This memo covers 7 lead vacancies in crystals that contain oxygen. Their gap between filled and empty levels, outward shift of the neighbours, maximum shift of a host atom and defect formation energy were calculated with Quantum ESPRESSO using PBEsol, and the results are tabulated below.

| crystal | crystal structure | defect | gap between filled and empty levels (eV) | mean outward shift of neighbours (Å) | max. shift of a host atom (Å) | defect formation energy (eV) |
|---|---|---|---|---|---|---|
| SnPbO3 | cubic perovskite | Pb vacancy, cell of 39 atoms | 0.000 | 0.2 | 0.157 | 4.44 |
| ZrTiPb2O6 | P4mm | Pb vacancy (site 2 of 2), cell of 29 atoms | 0.000 | 0.1 | 0.375 | 4.89 |
| ZrTi2Pb3O9 | Cm | Pb vacancy (5-fold site), cell of 29 atoms | 0.000 | 0.1 | 0.557 | 4.75 |
| WMoPb2O8 | I-4 | Pb vacancy (site 1 of 2), cell of 23 atoms | 0.420 | 0.2 | 0.587 | 5.20 |
| ScTaPb2O6 | Amm2 | Pb vacancy, cell of 29 atoms | 0.666 | 0.2 | 0.647 | 3.96 |
| NbAlPb2O6 | Pmm2 | Pb vacancy, cell of 29 atoms | 0.371 | 0.1 | 0.714 | 3.94 |
| Pb3O4 | P4_2/mbc | Pb vacancy (3-fold site), cell of 27 atoms | 0.610 | -0.1 | 1.278 | 2.06 |

Crystals whose gap between filled and empty levels is larger mostly show a larger maximum shift of a host atom as well. This does not hold for every pair. The Pb vacancy in WMoPb2O8 has the larger gap between filled and empty levels (0.420 eV against 0.371 eV for the Pb vacancy in NbAlPb2O6), yet its maximum shift of a host atom is smaller: 0.587 Å against 0.714 Å. All defects are taken as neutral. Energies refer to exchange of atoms with the pure elements.